## Defect formation energy, outward shift of the neighbours and maximum shift of a host atom across point defects in crystals that contain zinc

Values for defect formation energy, outward shift of the neighbours and maximum shift of a host atom of 8 point defects in crystals that contain zinc come from r2SCAN+D3(BJ) calculations run in the unnamed plane-wave code.

```
crystal      crystal structure                                               defect  defect formation energy (eV)  mean outward shift of neighbours (Å)  max. shift of a host atom (Å)
MgZnCd2S4                 P3m1  S vacancy (next to 1 Mg and 3 Zn), cell of 31 atoms                          4.50                                 -0.06                          0.752
Zn2SeS                    P3m1                          S vacancy, cell of 35 atoms                          4.37                                 -0.26                          0.760
Th3LaZn2                  Fmm2                         Zn vacancy, cell of 23 atoms                          1.35                                  0.11                          0.113
ZnCdSn2As4                 I-4                  Sn-on-As antisite, cell of 40 atoms                          1.32                                  0.13                          0.241
ScZnInO4                   R3m                  In-on-Zn antisite, cell of 49 atoms                          0.79                                  0.08                          0.142
Zn3CdHg3Te7                R3m    Hg-on-Zn antisite (site 3 of 3), cell of 42 atoms                          0.62                                  0.15                          0.152
Zn2SiGeAs4                 I-4                  Si-on-Ge antisite, cell of 40 atoms                         -0.21                                 -0.06                          0.065
ZnCuO2                    P3m1    Zn-on-Cu antisite (site 3 of 3), cell of 48 atoms                         -2.08                                  0.02                          0.055
```

The S vacancy in MgZnCd2S4 tops the table in defect formation energy with 4.50 eV, while the Zn-on-Cu antisite in ZnCuO2 sits at the bottom with -2.08 eV. Where the defect formation energy is higher, the maximum shift of a host atom is mostly larger as well. The Zn vacancy in Th3LaZn2 and the Hg-on-Zn antisite in Zn3CdHg3Te7 go against this: the Zn vacancy in Th3LaZn2 has the higher defect formation energy (1.35 eV vs 0.62 eV), yet its maximum shift of a host atom is smaller (0.113 Å vs 0.152 Å).